### Films that contain yttrium: mean nearest-neighbour distance and surface energy

Data: mean nearest-neighbour distance and surface energy of 9 films that contain yttrium, each value calculated in UPET with PET-OMat-S.

| crystal | crystal structure | film | mean nearest-neighbour distance (Å) | surface energy (J/m²) |
|---|---|---|---|---|
| NaYS2(11-20) | R-3m | 4.0 Å | 2.6154 | 0.6 |
| YScAlN3(11-20) | P3m1 | 4.8 Å | 2.0525 | 2.2 |
| YSc2N3(110) | I4/mmm | 9.3 Å | 2.2249 | 1.0 |
| Y2AlSi2Sn(010) | C2/m | 8.3 Å | 2.7367 | 0.9 |
| YTaBe2Si2(11-20) | P-3m1 | 3.7 Å | 2.3890 | 1.9 |
| YB2(11-20) | P6/mmm | 9.8 Å | 2.0461 | 1.9 |
| Y2In(10-10) | P6_3/mmc | 9.2 Å | 3.1549 | 1.0 |
| YSb(001) | rock salt | 9.2 Å | 3.0558 | 0.5 |
| YC2(100) | I4/mmm | 5.4 Å | 1.6823 | 1.2 |

In the table, YScAlN3(11-20) has the highest surface energy, at 2.2 J/m², and YSb(001) has the lowest surface energy, at 0.5 J/m². The mean nearest-neighbour distance tends to fall as the surface energy rises. Y2In(10-10) and NaYS2(11-20) run against this tendency. Y2In(10-10) has the higher surface energy, 1.0 J/m² against 0.6 J/m², but its mean nearest-neighbour distance, 3.1549 Å, is larger than the 2.6154 Å of NaYS2(11-20). The same deviation also occurs for YScAlN3(11-20) and YC2(100). With 2.2 J/m², YScAlN3(11-20) has the higher surface energy of the two (YC2(100): 1.2 J/m²), yet its mean nearest-neighbour distance of 2.0525 Å is larger than the 1.6823 Å of YC2(100).